### Crystals of space group R3m: effective hole mass and Debye temperature

For 17 crystals of space group R3m, the effective hole mass and Debye temperature were calculated with PBE using VASP, and the results are collected below. Not every crystal here has necessarily been made. Calculations like these cannot tell which ones can be, and some exist only on paper.

<table>
<tr><th>crystal</th><th>hole mass (mₑ)</th><th>elastic Debye temperature (K)</th></tr>
<tr><td>Si3SnC4</td><td>0.556</td><td>821.02</td></tr>
<tr><td>Al2GaB2N5</td><td>0.666</td><td>812.71</td></tr>
<tr><td>ScAlO3</td><td>0.887</td><td>761.42</td></tr>
<tr><td>GaBP2</td><td>0.275</td><td>591.81</td></tr>
<tr><td>InAlN2</td><td>0.299</td><td>525.15</td></tr>
<tr><td>Al5AsP4</td><td>0.365</td><td>500.05</td></tr>
<tr><td>Al4SbAsP2</td><td>0.273</td><td>402.18</td></tr>
<tr><td>Nb2MnCoSb2</td><td>0.620</td><td>384.69</td></tr>
<tr><td>ZnAlInS4</td><td>0.991</td><td>324.90</td></tr>
<tr><td>VCu3SeS3</td><td>0.702</td><td>289.09</td></tr>
<tr><td>NbCu3SeS3</td><td>0.765</td><td>279.51</td></tr>
<tr><td>TaCu3SeS3</td><td>0.781</td><td>253.77</td></tr>
<tr><td>Zn4Te3Se</td><td>0.180</td><td>228.79</td></tr>
<tr><td>Be2Cd2Te3Se</td><td>0.316</td><td>223.27</td></tr>
<tr><td>GeTe</td><td>0.201</td><td>217.44</td></tr>
<tr><td>MgPbTeSe</td><td>0.271</td><td>207.31</td></tr>
<tr><td>AgSbS2</td><td>0.645</td><td>202.79</td></tr>
</table>

The Debye temperature does not follow the effective hole mass in any clear way here. For the 6 crystals that contain selenium, the mean Debye temperature is 246.96 K, while the other crystals average 504.01 K.